# Films with (010) faces: density of states near the Fermi level and net spin moment per atom

Calculated with r2SCAN in VASP, the density of states near the Fermi level and net spin moment per atom of 8 films with (010) faces are collected in the table below. All calculations start from structures previously relaxed with PBEsol.

| crystal | crystal structure | film | DOS within 0.2 eV of the Fermi level (states/eV per atom) | net moment per atom (μB) |
|---|---|---|---|---|
| Zr2VN3(010) | Immm | 8.9 Å | 0.36 | 0.28 |
| MnCoP(010) | Pnma | 3.4 Å | 0.74 | 1.63 |
| VGeSn(010) | Fdd2 | 6.7 Å | 0.79 | 0.78 |
| TiAl6Ni(010) | C2/m | 3.9 Å | 0.51 | 0.21 |
| NbMnP(010) | Pnma | 7.1 Å | 0.72 | 0.93 |
| CoPt2Ir(010) | – | 8 Å, Co at the surface | 1.03 | 0.67 |
| Fe2SnSb3(010) | – | 13 Å, Sn at the surface | 0.53 | 0.39 |
| TiNbO4(010) | Pnc2 | 4.7 Å | 0.29 | 0.17 |

In general, a larger net spin moment per atom goes with a higher density of states near the Fermi level in this table. The tendency does not hold for MnCoP(010) and CoPt2Ir(010). Of the two, MnCoP(010) has the larger net spin moment per atom (1.63 μB against 0.67 μB), while its density of states near the Fermi level is lower: 0.74 states/eV per atom against 1.03 states/eV per atom. At 1.63 μB, the net spin moment per atom of MnCoP(010) is the largest in the set. That of TiNbO4(010), 0.17 μB, is the smallest.